Calculations with LAK in VASP were carried out for 16 crystals of space group Imm2 that contain oxygen, and the resulting band gaps are tabulated below. Before the values were computed, the structures were relaxed with PBEsol. No calculation is needed for the mean atomic mass, which is determined by the formula of each crystal.

| crystal | mean atomic mass (u) | band gap (eV) |
|---|---|---|
| NbFeIr2O8 | 55 | 0.000 |
| BaSrRu2O6 | 52 | 0.000 |
| NbRhIr2O8 | 59 | 0.000 |
| TiNbIr2O8 | 54 | 0.000 |
| W2SiSnO8 | 54 | 0.000 |
| NbIr2RuO8 | 59 | 0.000 |
| NbVIr2O8 | 55 | 0.301 |
| TaNbV2O8 | 42 | 0.489 |
| MgZn2O3 | 34 | 2.196 |
| Zn3Be2O5 | 29 | 2.644 |
| SiGe2SnO8 | 35 | 2.878 |
| ZrHfTi2O8 | 41 | 2.905 |
| ZrHfSi2O8 | 38 | 3.747 |
| MgZnAl2Ga2O8 | 29 | 4.480 |
| BaHfAl2O6 | 47 | 4.534 |
| TiSiO4 | 23 | 4.589 |

A tendency can be seen in the table: where the band gap is larger, the mean atomic mass is usually lower. An exception to this is found in BaHfAl2O6 and MgZn2O3. The band gap of BaHfAl2O6 is larger (4.534 eV against 2.196 eV), yet its mean atomic mass is higher, at 47 u compared with 34 u. Another case of this kind is found when NbVIr2O8 is compared with BaSrRu2O6. The larger band gap belongs to NbVIr2O8 (0.301 eV versus 0.000 eV), but a mean atomic mass of 55 u is obtained for it, which is higher than the 52 u of BaSrRu2O6. The table may be divided into the 6 crystals that contain niobium and the others. The mean band gap is 0.132 eV in the first group and 2.797 eV in the second. A similar band gap does not guarantee a similar mean atomic mass. For MgZnAl2Ga2O8 and BaHfAl2O6, the band gap is 4.480 eV and 4.534 eV, but the mean atomic mass is 29 u and 47 u.